The shear modulus, elastic constant C33 and mean nearest-neighbour distance given here for 14 crystals that contain gallium are results of SevenNet-l3i5+D3(BJ) calculations carried out with SevenNet.

| crystal | structure | shear modulus (GPa) | C33 (GPa) | mean nearest-neighbour distance (Å) |
|---|---|---|---|---|
| ScZn3GaO6 | R3m | 38.41 | 250.27 | 1.98 |
| Ga3SbO6 | R3 | 60.62 | 221.93 | 1.99 |
| Y2Al3GaIn2O12 | R3 | 74.76 | 228.46 | 2.00 |
| ScAl2GaN4 | P4mm | 139.24 | 371.99 | 2.00 |
| Ga3In2N5 | R3m | 66.08 | 305.72 | 2.00 |
| GaInN2 | P3m1 | 63.57 | 281.05 | 2.00 |
| ScGaIn4N6 | P3 | 49.99 | 216.98 | 2.07 |
| Sc8AlGaN10 | R-3m | 119.12 | 417.52 | 2.19 |
| LuAlGa2S6 | R3 | 27.48 | 128.30 | 2.41 |
| GaInP2 | P3m1 | 32.45 | 135.58 | 2.41 |
| GaInS2 | R3m | 10.19 | 33.40 | 2.43 |
| Al2Ga6TeSe7 | P3m1 | 12.66 | 30.78 | 2.48 |
| GaInAs2 | P3m1 | 24.42 | 96.34 | 2.52 |
| GaAgTe2 | I-42d | 8.66 | 51.08 | 2.67 |

A tendency is seen for the elastic constant C33 to be higher in crystals whose shear modulus is higher. This does not hold for Ga3SbO6 and ScZn3GaO6. The shear modulus of Ga3SbO6 is higher, 60.62 GPa against 38.41 GPa, while its elastic constant C33 is lower, 221.93 GPa against 250.27 GPa.